**Computed Poisson's ratio, Debye temperature, mean nearest-neighbour distance and longitudinal speed of sound in crystals of three elements**

For 8 crystals of three elements, the Poisson's ratio, Debye temperature, mean nearest-neighbour distance and longitudinal speed of sound were calculated with PET-OMat-S+D3(BJ) in UPET, and the results are collected in the table.

```
crystal   structure  Poisson's ratio  elastic Debye temperature (K)  mean nearest-neighbour distance (Å)  longitudinal speed of sound (km/s)
CsCdP        P4/nmm             0.23                            189                                2.996                                 3.0
Ga2TeSe2         P1             0.23                            221                                2.447                                 3.4
Na4Se5S          Cm             0.32                            205                                2.605                                 3.4
TaNbSb2          C2             0.30                            305                                2.773                                 4.7
TaGaC2       P6_3mc             0.35                            349                                2.026                                 5.2
Ga3In2P5        R3m             0.28                            347                                2.392                                 5.3
LaScO3        P-6m2             0.36                            370                                2.221                                 6.2
Al3InN4       P-43m             0.27                            686                                1.940                                 8.3
```

Among these crystals, the mean nearest-neighbour distance is largest for CsCdP and smallest for Al3InN4, at 2.996 Å and 1.940 Å respectively. The Debye temperature and the mean nearest-neighbour distance broadly move in opposite directions: where the Debye temperature is higher, the mean nearest-neighbour distance is mostly smaller. The trend does not hold everywhere. Compared with Ga2TeSe2, TaNbSb2 has a higher Debye temperature (305 K against 221 K), but its mean nearest-neighbour distance is larger (2.773 Å against 2.447 Å).